The mean nearest-neighbour distance, band gap and density in this table belong to 10 crystals that contain zinc and result from calculations with WC in SIESTA.

<table>
<tr><th>crystal</th><th>structure</th><th>mean nearest-neighbour distance (Å)</th><th>band gap (eV)</th><th>density (g/cm³)</th></tr>
<tr><td>YZn3C2</td><td>P6/mmm</td><td>2.351</td><td>0.000</td><td>6.7</td></tr>
<tr><td>ZnAu2SiS4</td><td>I-42m</td><td>2.276</td><td>0.461</td><td>6.3</td></tr>
<tr><td>ZnCd5Te6</td><td>P31m</td><td>2.725</td><td>0.900</td><td>5.9</td></tr>
<tr><td>Ti3Zn</td><td>Pmm2</td><td>2.772</td><td>0.000</td><td>5.4</td></tr>
<tr><td>Zn4TeS3</td><td>P-43m</td><td>2.396</td><td>1.276</td><td>4.6</td></tr>
<tr><td>ScZn2Al3O8</td><td>R-3m</td><td>1.943</td><td>3.655</td><td>4.5</td></tr>
<tr><td>MgZnO2</td><td>P3m1</td><td>1.978</td><td>1.800</td><td>4.2</td></tr>
<tr><td>ZnSiAsP</td><td>I2_12_12_1</td><td>2.327</td><td>1.060</td><td>4.1</td></tr>
<tr><td>Ca2Zn2S3O</td><td>Pmm2</td><td>2.420</td><td>1.641</td><td>3.8</td></tr>
<tr><td>MgZnS2</td><td>P3m1</td><td>2.374</td><td>2.493</td><td>3.0</td></tr>
</table>

The density is highest for YZn3C2, at 6.7 g/cm³, and lowest for MgZnS2, at 3.0 g/cm³. The band gap and the density mostly move in opposite directions: where the band gap is larger, the density is usually lower. ScZn2Al3O8 does not fit this tendency: its band gap is larger than that of Ca2Zn2S3O (3.655 eV against 1.641 eV), yet its density is higher, 4.5 g/cm³ against 3.8 g/cm³.